A worked example: maximum zone-centre phonon frequency without LO shift and volume per atom in crystals that contain manganese

We calculated the maximum zone-centre phonon frequency without LO shift and volume per atom of 9 crystals that contain manganese with PET-OMat-S, running the calculations in UPET. The table gathers the results. Note the difference in origin: the mean atomic mass follows from the formula, not from the calculations.

```json
[
  {"crystal": "LuMn2Sb2 (P-3m1)", "max. phonon at Γ, no LO shift (cm⁻¹)": 193.43, "volume per atom (Å³)": 23.874, "mean atomic mass (u)": 106},
  {"crystal": "CaMnFeP2 (I-4m2)", "max. phonon at Γ, no LO shift (cm⁻¹)": 422.59, "volume per atom (Å³)": 14.713, "mean atomic mass (u)": 43},
  {"crystal": "Mn2AlGa (Pmmm)", "max. phonon at Γ, no LO shift (cm⁻¹)": 319.14, "volume per atom (Å³)": 13.279, "mean atomic mass (u)": 52},
  {"crystal": "MnFeNi3Pt3 (Pmm2)", "max. phonon at Γ, no LO shift (cm⁻¹)": 249.30, "volume per atom (Å³)": 13.184, "mean atomic mass (u)": 109},
  {"crystal": "SrMnO3 (P6_3/mmc)", "max. phonon at Γ, no LO shift (cm⁻¹)": 667.64, "volume per atom (Å³)": 12.998, "mean atomic mass (u)": 38},
  {"crystal": "Ti2VMn4W (R-3m)", "max. phonon at Γ, no LO shift (cm⁻¹)": 292.75, "volume per atom (Å³)": 12.893, "mean atomic mass (u)": 69},
  {"crystal": "Mn4Ni5Pt (P4/mmm)", "max. phonon at Γ, no LO shift (cm⁻¹)": 251.29, "volume per atom (Å³)": 12.442, "mean atomic mass (u)": 71},
  {"crystal": "TiMn2BiO6 (R3)", "max. phonon at Γ, no LO shift (cm⁻¹)": 602.07, "volume per atom (Å³)": 12.346, "mean atomic mass (u)": 46},
  {"crystal": "MnFe7 (Cmmm)", "max. phonon at Γ, no LO shift (cm⁻¹)": 309.52, "volume per atom (Å³)": 11.320, "mean atomic mass (u)": 56}
]
```

For maximum zone-centre phonon frequency without LO shift, the table runs from 193.43 cm⁻¹ for LuMn2Sb2 up to 667.64 cm⁻¹ for SrMnO3. A crystal with a higher mean atomic mass will, more often than not, have a lower maximum zone-centre phonon frequency without LO shift. The trend breaks for MnFeNi3Pt3 and LuMn2Sb2: MnFeNi3Pt3 has a higher mean atomic mass (109 u, against 106 u for LuMn2Sb2), but the maximum zone-centre phonon frequency without LO shift of MnFeNi3Pt3 is higher, at 249.30 cm⁻¹ against 193.43 cm⁻¹.